You'll find 11 point defects in crystals that contain indium listed below together with their maximum atomic spin moment and gap between filled and empty levels, each calculated with r2SCAN+rVV10 using VASP 6.6.1. The structures had already been relaxed with PBE before any of these calculations.

\begin{tabular}{lrrrr}
\hline
crystal & crystal structure & defect & max. spin moment of an atom (μB) & gap between filled and empty levels (eV) \\
\hline
Al4GaInN6 & Cm & N vacancy (site 5 of 6), cell of 35 atoms & 0.1 & 0.000 \\
YScInN3 & Imm2 & Hg-doped, −1\% biaxial strain in the (100) plane, cell of 30 atoms & 0.1 & 0.000 \\
AlInO3 & R32 & Pb-doped, cell of 40 atoms & 0.2 & 0.022 \\
ScInN2 & R-3m & In vacancy, +2\% biaxial strain in the (0001) plane, cell of 27 atoms & 0.3 & 0.000 \\
Al3GaInN5 & R3m & Pb-doped, cell of 40 atoms & 0.3 & 0.000 \\
AlInCu2O4 & C2/m & 25\% Pd & 0.5 & 0.153 \\
YAl2InN4 & P-42m & Y vacancy, cell of 31 atoms & 0.5 & 0.430 \\
AlIn3N4 & Pm & In vacancy (site 2 of 3), cell of 31 atoms & 0.5 & 0.314 \\
GaInN2 & P3m1 & In vacancy (site 2 of 3), cell of 35 atoms & 0.6 & 0.068 \\
In2Si2O7 & C2/m & Si vacancy, cell of 32 atoms & 0.9 & 1.167 \\
InNi2SbO6 & R3 & 25\% Zn & 1.7 & 0.923 \\
\hline
\end{tabular}

If you compare two crystals, the one with the larger gap between filled and empty levels usually has the larger maximum atomic spin moment as well. The Y vacancy in YAl2InN4 has a larger gap between filled and empty levels than the In vacancy in GaInN2 (0.430 eV against 0.068 eV), but its maximum atomic spin moment, 0.5 μB, is smaller than that of the In vacancy in GaInN2, 0.6 μB. The mean maximum atomic spin moment is 0.8 μB for the 4 crystals that contain oxygen and 0.3 μB for all the others.